**Computed band gaps of crystals with the zinc-blende structure**

The table lists 10 crystals with the zinc-blende structure with their band gaps. We calculated these values with WC, using Elk. All structures had been relaxed with PBEsol before these calculations. The mean atomic mass column requires no calculation. The formula alone determines it.

\begin{tabular}{lrr}
\hline
crystal & mean atomic mass (u) & band gap (eV) \\
\hline
AlP & 28.98 & 1.46 \\
ZrC & 51.62 & 0.41 \\
TiC & 29.94 & 0.36 \\
GaSb & 95.74 & 0.00 \\
TaGe & 126.79 & 0.00 \\
ScN & 29.48 & 2.36 \\
GeSn & 95.67 & 0.00 \\
ZnTe & 96.49 & 1.20 \\
BN & 12.41 & 4.35 \\
HgTe & 164.09 & 0.00 \\
\hline
\end{tabular}

TiC and ScN nearly match in mean atomic mass (29.94 u against 29.48 u). In band gap they differ clearly (0.36 eV against 2.36 eV). We observe an inverse trend between the mean atomic mass and the band gap. Exceptions may occur. An exception appears for ZnTe and TiC. Their mean atomic masses are 96.49 u and 29.94 u, so the mean atomic mass of ZnTe is higher. Their band gaps are 1.20 eV and 0.36 eV, so the band gap of ZnTe is larger.